## Bulk modulus, maximum zone-centre phonon frequency without LO shift and shear modulus of crystals that contain indium

For this exercise we computed the bulk modulus, maximum zone-centre phonon frequency without LO shift and shear modulus of 12 crystals that contain indium with PBEsol+D3, using SIESTA, and collected the results in the following table.

| crystal | structure | bulk modulus (GPa) | max. phonon at Γ, no LO shift (cm⁻¹) | shear modulus (GPa) |
|---|---|---|---|---|
| LiInO2 | R-3m | 103.0 | 488.5 | 54.8 |
| In3AsP2 | Imm2 | 64.2 | 331.4 | 29.2 |
| LiInS2 | R-3m | 58.2 | 336.9 | 42.0 |
| AlInBiP | P3m1 | 54.2 | 409.6 | 23.8 |
| InBiTeSe2 | R3m | 54.2 | 177.0 | 20.0 |
| MgGaInSe4 | R3m | 50.3 | 322.4 | 10.6 |
| In2HgS4 | I-4 | 38.9 | 332.3 | 17.1 |
| In2SeS | P6_3mc | 37.0 | 281.7 | 18.1 |
| GaIn3Se4 | P3m1 | 33.4 | 269.2 | 17.6 |
| In2TeSe | R3m | 32.0 | 220.8 | 15.7 |
| In2TeSe | P6_3mc | 31.9 | 222.7 | 15.4 |
| GaIn3Te4 | P3m1 | 23.5 | 249.3 | 13.4 |

Of all the crystals here, LiInO2 has the highest maximum zone-centre phonon frequency without LO shift (488.5 cm⁻¹), while InBiTeSe2 has the lowest (177.0 cm⁻¹). As a rule, though not without exceptions, the crystals whose bulk modulus is higher are also those whose maximum zone-centre phonon frequency without LO shift is higher. Not every pair follows the trend. Compare InBiTeSe2 and GaIn3Se4: the bulk modulus is 54.2 GPa for InBiTeSe2 and 33.4 GPa for GaIn3Se4, while the maximum zone-centre phonon frequency without LO shift is 177.0 cm⁻¹ and 269.2 cm⁻¹, so here the maximum zone-centre phonon frequency without LO shift is lower for the crystal whose bulk modulus is higher. A further exception is In3AsP2. Its bulk modulus of 64.2 GPa is higher than that of AlInBiP, which has 54.2 GPa, but its maximum zone-centre phonon frequency without LO shift is lower, at 331.4 cm⁻¹ compared with 409.6 cm⁻¹. If we split the table into the 4 crystals that contain tellurium and the remaining ones, the mean maximum zone-centre phonon frequency without LO shift is 217.4 cm⁻¹ for the first group and 346.5 cm⁻¹ for the second.